Films with (010) faces compared by ionisation energy, band gap and electron affinity

For 6 films with (010) faces, the table gives the ionisation energy, band gap and electron affinity as calculated with WC in Quantum ESPRESSO. r2SCAN supplies the relaxed structures on which these calculations rest.

| crystal | crystal structure | film | ionisation energy (eV) | band gap (eV) | electron affinity (eV) |
|---|---|---|---|---|---|
| OsP2(010) | Pnnm | 11.8 Å | 5.371 | 0.517 | 4.9 |
| Mg2TaN3(010) | C2/m | 13.9 Å | 4.620 | 0.302 | 4.3 |
| ZnWO4(010) | P2/c | 11.4 Å | 7.221 | 3.029 | 4.2 |
| Ga2InAs3(010) | Imm2 | 12.5 Å | 4.873 | 0.717 | 4.2 |
| Cd2HgTe2S(010) | Imm2 | 6.7 Å | 5.173 | 0.969 | 4.2 |
| Ta2O5(010) | Cmmm | 6.5 Å | 5.636 | 1.916 | 3.7 |

On the whole, the crystals with the larger band gap have the smaller electron affinity. The tendency fails for OsP2(010) against Mg2TaN3(010): the band gap of OsP2(010) is larger (0.517 eV versus 0.302 eV), and still its electron affinity is larger (4.9 eV versus 4.3 eV). The electron affinity ranges from 3.7 eV for Ta2O5(010) to 4.9 eV for OsP2(010).